## Computed density and formation energy of selected crystals of space group P-3m1

This table gives density and formation energy for 14 crystals of space group P-3m1. None of these values are measured. They come from MACE-MPA-0+D3(BJ) calculations carried out in MACE 0.3.16.

| crystal | density (g/cm³) | formation energy (eV/atom) |
|---|---|---|
| Ce2HfO6 | 8.211 | -3.6714 |
| ZnCd5O6 | 7.912 | -1.2424 |
| La2O3 | 6.720 | -3.6847 |
| Ba3ZrTi2O9 | 6.058 | -3.3631 |
| ZrSn4Se10 | 5.875 | -0.5997 |
| Ba2SrTi3O9 | 5.715 | -3.3354 |
| Y2O3 | 5.522 | -3.7447 |
| Sn5Se2S8 | 4.843 | -0.5172 |
| Al2CdSiO6 | 4.484 | -2.4081 |
| SrCaO2 | 4.313 | -3.0938 |
| Sc2O3 | 4.164 | -3.6774 |
| ZrTi2S6 | 3.486 | -1.4462 |
| Mg3SeS2 | 3.332 | -1.4983 |
| TiSi3O8 | 1.925 | -2.9405 |

Of all the crystals listed, Ce2HfO6 has the highest density, at 8.211 g/cm³. The lowest value belongs to TiSi3O8, at 1.925 g/cm³. In this table there is no clear relation between the formation energy and the density. With formation energies of -3.6714 eV/atom and -3.7447 eV/atom, Ce2HfO6 and Y2O3 are hardly different in this respect. Their densities, 8.211 g/cm³ and 5.522 g/cm³, are clearly apart.